Results for films that contain selenium: minimum direct gap, ionisation energy and electron affinity

The table lists the minimum direct gap, ionisation energy and electron affinity of 18 films that contain selenium, which we calculate with PBEsol+D3(BJ) in GPAW 26.7.0. We first relax all structures with PBE and then run the calculations on them.

| crystal | crystal structure | film | minimum direct gap (eV) | ionisation energy (eV) | electron affinity (eV) |
|---|---|---|---|---|---|
| BaSeS(010) | Cc | 9.8 Å | 1.236 | 4.386 | 3.161 |
| Te5Se(100) | P2 | 17.4 Å | 0.537 | 4.931 | 4.558 |
| InCuSe2(110) | I-42d | 8.3 Å | 0.573 | 5.066 | 4.493 |
| InAuTeSe(11-20) | R3m | 9.1 Å | 0.784 | 5.252 | 4.570 |
| SnSe2(001) | Fd-3m | 5.5 Å | 0.756 | 5.261 | 4.723 |
| BiSbSe3(100) | Pnma | 5.8 Å | 1.187 | 5.289 | 4.387 |
| Cd2HgTe2Se(010) | Imm2 | 9.2 Å | 0.932 | 5.295 | 4.362 |
| Cd3TeSeS(100) | Imm2 | 4.4 Å | 1.775 | 5.413 | 3.638 |
| Hg3TeSe2(110) | – | 7 Å, Se at the surface | 0.513 | 5.424 | 4.911 |
| Cd5Te3Se2(110) | – | 12 Å, Se at the surface | 0.989 | 5.476 | 4.487 |
| Cd3Te2Se(10-10) | – | 12 Å, Se at the surface | 1.018 | 5.567 | 4.549 |
| BiSeCl(010) | Pnma | 8.3 Å | 2.019 | 5.604 | 3.633 |
| ZnSe(110) | zinc blende | 6.1 Å | 1.934 | 5.755 | 3.821 |
| Cd2SeS(11-20) | P3m1 | 8.6 Å | 1.612 | 6.010 | 4.398 |
| LiInSe2(010) | Pna2_1 | 17.1 Å | 1.653 | 6.043 | 4.390 |
| Zn2SeS(11-20) | P3m1 | 5.9 Å | 2.351 | 6.065 | 3.714 |
| MgZnSeS(11-20) | P3m1 | 6.1 Å | 2.625 | 6.117 | 3.492 |
| ZnCdSeS(11-20) | P3m1 | 4.1 Å | 2.463 | 6.171 | 3.708 |

Crystals with a larger minimum direct gap mostly have a smaller electron affinity. A case that does not fit is the comparison of Zn2SeS(11-20) (minimum direct gap 2.351 eV, electron affinity 3.714 eV) with BaSeS(010) (minimum direct gap 1.236 eV, electron affinity 3.161 eV), where the larger minimum direct gap is accompanied by a larger electron affinity.